This table gives calculated values of elastic constant C12, elastic constant C13 and mean nearest-neighbour distance for 16 crystals that contain selenium. The calculations were done with MACE-MPA-0+D3(BJ) in MACE. The mean atomic mass in the table is not a result of the calculations. It follows directly from the chemical formula.

| crystal | structure | C12 (GPa) | C13 (GPa) | mean nearest-neighbour distance (Å) | mean atomic mass (u) |
|---|---|---|---|---|---|
| SrMnSeO6 | P312 | 89 | 60 | 1.91 | 35 |
| ZrHfTiSiSe8 | I-4 | 106 | 51 | 2.46 | 81 |
| AlAgSe2 | I-42d | 55 | 51 | 2.46 | 73 |
| Bi2TeSe | P3m1 | 28 | 34 | 3.01 | 156 |
| MnCdSe2 | R3m | 41 | 31 | 2.56 | 81 |
| Sn4SeS7 | R3m | 31 | 28 | 2.58 | 65 |
| WSeS | P-3m1 | 36 | 15 | 2.45 | 98 |
| GeSeS | P3m1 | 54 | 14 | 2.47 | 61 |
| Zr2SeS3 | P3m1 | 27 | 11 | 2.58 | 60 |
| In8Se7S | P3m1 | 26 | 10 | 2.64 | 94 |
| SnSe2 | CdI2 type | 31 | 9 | 2.72 | 92 |
| Sn3Se2S4 | P3m1 | 40 | 8 | 2.61 | 71 |
| TiSn2Se3S3 | P3m1 | 40 | 7 | 2.57 | 69 |
| TiSnSe2S2 | P3m1 | 37 | 7 | 2.54 | 65 |
| Sc2TeSe2 | R3m | 17 | 5 | 2.73 | 75 |
| SeI2 | rutile | 13 | 3 | 2.82 | 111 |

The highest elastic constant C12 in this table is that of ZrHfTiSiSe8, 106 GPa, while the lowest is that of SeI2, 13 GPa. There is a tendency here: the higher the elastic constant C12, the smaller the mean nearest-neighbour distance. It does not hold for every pair. Compare MnCdSe2 with WSeS. Although MnCdSe2 has the higher elastic constant C12 of the two (41 GPa and 36 GPa), its mean nearest-neighbour distance of 2.56 Å is larger than the 2.45 Å of WSeS. Comparing SnSe2 with Zr2SeS3 gives another counter-example. Of the two, SnSe2 has the higher elastic constant C12, 31 GPa rather than 27 GPa, and yet the mean nearest-neighbour distance of SnSe2, 2.72 Å, is larger than the 2.58 Å found for Zr2SeS3. Averaged over the 3 crystals that contain titanium, the elastic constant C12 is 61 GPa, compared with 38 GPa for the remaining crystals.